## Calculated minimum direct gap, effective hole mass, effective electron mass and density of crystals of space group P4mm

The minimum direct gap, effective hole mass, effective electron mass and density reported here for 6 crystals of space group P4mm are calculated values. They were obtained with the unnamed code, using PBEsol.

| crystal | minimum direct gap (eV) | hole mass (mₑ) | electron mass (mₑ) | density (g/cm³) |
|---|---|---|---|---|
| ZrSn2Pb3O9 | 2.563 | 1.0 | 0.4 | 8.68 |
| ZrTi2Pb3O9 | 2.068 | 0.5 | 0.8 | 8.03 |
| SrMg2AsP | 1.629 | 0.6 | 0.3 | 3.02 |
| KLaTaBiO6 | 1.558 | 0.8 | 0.5 | 7.05 |
| Pb4TeSe2S | 0.450 | 0.2 | 0.3 | 8.13 |
| Th2PIO2 | 0.362 | 0.3 | 0.3 | 8.61 |

The largest minimum direct gap in the table is found for ZrSn2Pb3O9, at 2.563 eV, and the smallest for Th2PIO2, at 0.362 eV. The minimum direct gaps and effective hole masses in the table are broadly correlated: crystals with a larger minimum direct gap mostly show a larger effective hole mass. One deviation from the trend is found when ZrTi2Pb3O9 is compared with KLaTaBiO6: with a larger minimum direct gap (2.068 eV against 1.558 eV), ZrTi2Pb3O9 nevertheless has an effective hole mass that is smaller (0.5 mₑ against 0.8 mₑ).

The calculations do not establish that each of these crystals can be made, and several are known only as hypothetical structures.